### Crystals of three elements, calculated band gap and bulk modulus

The 6 crystals of three elements in the table come with their band gap and bulk modulus. These are WC results from SIESTA 5.4.2. The mean atomic mass is not a calculated result. It follows from the formula. Measured band gaps are usually larger than those from WC.

```
crystal  structure  band gap (eV)  mean atomic mass (u)  bulk modulus (GPa)
CaIn2C2       P2/m          0.000                    59                78.1
MgZnO2        P3m1          1.800                    30               130.7
CaCuS2      P4/mmm          0.000                    42                70.8
Hg2TeSe        R3m          0.000                   152                50.9
YIn2N3       P-3m1          0.797                    60               172.6
FeRuSe4       P2/m          0.251                    79               143.3
```

A larger band gap mostly goes with a higher bulk modulus here. The tendency does not hold for MgZnO2 compared with YIn2N3. MgZnO2 has the larger band gap, 1.800 eV against 0.797 eV. Its bulk modulus of 130.7 GPa is still lower than the 172.6 GPa of YIn2N3.